This table collects 15 crystals of four elements together with their Young's modulus, transverse speed of sound and maximum zone-centre phonon frequency without LO shift. The values come from calculations with PBEsol, run in VASP.

| crystal | Young's modulus (GPa) | transverse speed of sound (km/s) | max. phonon at Γ, no LO shift (cm⁻¹) |
|---|---|---|---|
| Na3CaYTe4 (P-43m) | 16.79 | 1.31 | 223.3 |
| KSnPBr2 (P-6m2) | 22.06 | 1.49 | 336.6 |
| Cd3HgSe2S2 (Pmm2) | 43.67 | 1.64 | 269.2 |
| MgCd2Te2Se (Cm) | 37.16 | 1.64 | 278.1 |
| GaInBiAs (Pmm2) | 53.09 | 1.76 | 209.4 |
| NbCu3Te2S2 (Cmm2) | 65.38 | 2.18 | 415.1 |
| MgZnCd2S4 (P3m1) | 53.06 | 2.20 | 371.0 |
| Zn4SiGeO8 (P3m1) | 82.92 | 2.36 | 887.2 |
| AlGa2Sb2P (I-4m2) | 86.29 | 2.69 | 351.9 |
| AlInB2N4 (P3m1) | 201.52 | 3.90 | 1211.8 |
| Ta2WCN2 (P3m1) | 626.50 | 4.09 | 720.3 |
| HfTi2MoN4 (Pmm2) | 418.55 | 4.29 | 696.2 |
| Al2Ga2GeO8 (C2/m) | 230.54 | 4.31 | 813.1 |
| K2TaPO6 (Fm-3m) | 378.05 | 5.05 | 875.5 |
| B7As2P3N2 (Imm2) | 361.22 | 6.23 | 881.4 |

There is a tendency here: a higher maximum zone-centre phonon frequency without LO shift usually goes along with a higher transverse speed of sound. Here is one case that does not fit: the maximum zone-centre phonon frequency without LO shift is 887.2 cm⁻¹ for Zn4SiGeO8 and 696.2 cm⁻¹ for HfTi2MoN4, while the transverse speed of sound is 2.36 km/s for Zn4SiGeO8 and 4.29 km/s for HfTi2MoN4, so Zn4SiGeO8 has the lower transverse speed of sound of the two. KSnPBr2 and GaInBiAs are another exception: KSnPBr2 has the higher maximum zone-centre phonon frequency without LO shift (336.6 cm⁻¹ against 209.4 cm⁻¹), yet its transverse speed of sound is lower than that of GaInBiAs (1.49 km/s against 1.76 km/s). Averaged over the 4 crystals that contain nitrogen, the maximum zone-centre phonon frequency without LO shift is 877.4 cm⁻¹. Over all the others, it is 457.3 cm⁻¹. A similar maximum zone-centre phonon frequency without LO shift does not mean a similar transverse speed of sound: Zn4SiGeO8 and B7As2P3N2 have 887.2 cm⁻¹ and 881.4 cm⁻¹, but 2.36 km/s and 6.23 km/s.